This table collects calculated values of shear modulus, volume per atom and density of states near the Fermi level for 6 crystals that contain nitrogen. The calculations used optB88-vdW as implemented in SIESTA.

```
crystal          shear modulus (GPa)  volume per atom (Å³)  DOS within 0.2 eV of the Fermi level (states/eV per atom)
ZrTiN2 (P4/mmm)                  163                 11.07                                                        0.4
TiN (rock salt)                  191                  9.63                                                        0.4
HfGeN2 (P4/mmm)                   85                 12.21                                                        0.4
ZrN (rock salt)                  145                 12.22                                                        0.3
ZrHfN2 (P4/mmm)                  149                 12.00                                                        0.3
HfN (rock salt)                  154                 11.74                                                        0.3
```

At 191 GPa, the shear modulus of TiN is the highest in the table. At the other end stands HfGeN2, with 85 GPa. On the whole, the crystals with the larger volume per atom are those with the lower shear modulus.

Compare ZrN with HfGeN2. The volume per atom is 12.22 Å³ for ZrN and 12.21 Å³ for HfGeN2. The shear modulus, however, is 145 GPa for ZrN and 85 GPa for HfGeN2, so it is higher for ZrN. In the series TiN 191 GPa, ZrN 145 GPa, HfN 154 GPa, in which one element descends its group, the shear modulus rises at some steps and falls at others.